Density of states near the Fermi level and work function of films with (100) faces

For each of 14 films with (100) faces, we calculated the density of states near the Fermi level and work function with PBE, using SIESTA 5.4.2. All calculations start from structures previously relaxed with PBEsol.

```
crystal         crystal structure    film  DOS within 0.2 eV of the Fermi level (states/eV per atom)  work function (eV)
ZrHfTi2N4(100)             I4/mmm   4.4 Å                                                       0.44                1.95
WMo(100)                     Cmmm   4.7 Å                                                       1.97                3.46
NbAl3(100)                 I4/mmm   7.6 Å                                                       0.60                4.08
Ru2SiC(100)                  P2_1   8.8 Å                                                       0.52                4.19
NiPtW(100)                   Imm2   6.8 Å                                                       0.84                4.39
NiPtSiGe(100)              Pmn2_1   5.3 Å                                                       0.44                4.43
InAu3(100)                   Pmmn   4.7 Å                                                       0.36                4.62
NiSi(100)                    Pnma   7.7 Å                                                       0.55                4.63
NiPtSi2(100)               Pmn2_1   7.0 Å                                                       0.41                4.68
Cu5Au2(100)                  C2/m  13.1 Å                                                       0.28                4.68
Co2NiSi6(100)              I4/mmm   5.6 Å                                                       0.50                4.76
CoNiSi2(100)                 P2_1  13.2 Å                                                       0.35                4.80
PdSe2(100)                   Pa-3   9.3 Å                                                       0.41                4.83
CrO2(100)                P4_2/mnm   4.4 Å                                                       0.32                5.64
```

At the two ends of the density of states near the Fermi level range stand WMo(100), at the top with 1.97 states/eV per atom, and Cu5Au2(100), at the bottom with 0.28 states/eV per atom. In this set, a larger work function generally comes with a lower density of states near the Fermi level, although the relation is not strict. The trend has exceptions. NiPtW(100) has a larger work function than ZrHfTi2N4(100) (4.39 eV against 1.95 eV), yet its density of states near the Fermi level, 0.84 states/eV per atom, is higher than that of ZrHfTi2N4(100), 0.44 states/eV per atom.